**The mean nearest-neighbour distance and density of crystals of space group I2_12_12_1 that contain sulfur**

None of the values in this table are measured. The mean nearest-neighbour distance and density of these 7 crystals of space group I2_12_12_1 that contain sulfur come from PET-MAD-S 1.6 calculations carried out in UPET. The mean atomic mass follows from the formula of each crystal and was not calculated.

| crystal | mean atomic mass (u) | mean nearest-neighbour distance (Å) | density (g/cm³) |
|---|---|---|---|
| AlCuSeS | 50 | 2.3110 | 4.21 |
| GeSeS | 61 | 2.2815 | 3.89 |
| AlAgSeS | 61 | 2.3751 | 4.47 |
| GaAgSeS | 72 | 2.3919 | 5.19 |
| GaCuTeS | 73 | 2.3937 | 5.35 |
| AlAuSeS | 84 | 2.3477 | 6.22 |
| InAgTeS | 96 | 2.5969 | 5.51 |

You will see that density and mean atomic mass tend to rise together: where the density is higher, the mean atomic mass is mostly higher as well. The tendency does not hold everywhere. Take AlCuSeS and GeSeS: AlCuSeS has the higher density, 4.21 g/cm³ against 3.89 g/cm³, but its mean atomic mass of 50 u is lower than the 61 u of GeSeS. GeSeS is less dense than AlCuSeS even though its atoms are heavier. The reason is that they take up more room, with a volume per atom of 26.2 Å³ against 19.9 Å³. Density is mean atomic mass over volume per atom, so the extra volume more than offsets the extra mass. Here is a clean trend down a group: AlCuSeS 4.21 g/cm³, AlAgSeS 4.47 g/cm³, AlAuSeS 6.22 g/cm³. The density rises with each step. The density runs from 3.89 g/cm³ for GeSeS up to 6.22 g/cm³ for AlAuSeS.